The band gap and effective hole mass of 9 crystals of three elements were calculated with LDA (VWN), using FLEUR, and are given in the table. Structures were relaxed beforehand with r2SCAN+D3(BJ). The mean atomic mass column comes from the formula, not from the calculations.

| crystal | structure | band gap (eV) | mean atomic mass (u) | hole mass (mₑ) |
|---|---|---|---|---|
| HfTiS4 | P3m1 | 0.3 | 59.1 | 0.62 |
| Zr2PtS6 | P-31m | 1.1 | 63.3 | 1.02 |
| ZrHfS4 | P3m1 | 0.8 | 66.3 | 0.75 |
| PtSnS4 | C2/m | 0.7 | 73.7 | 0.51 |
| HfPtS4 | P3m1 | 0.6 | 83.6 | 1.14 |
| La2GeCl2 | R-3m | 0.3 | 84.3 | 0.81 |
| AsTeI | P3m1 | 0.9 | 109.8 | 0.50 |
| Bi2TeS2 | R-3m | 1.0 | 121.9 | 0.97 |
| Hg2ICl | I4mm | 1.6 | 140.9 | 0.79 |

Between band gap and effective hole mass the table shows no evident link.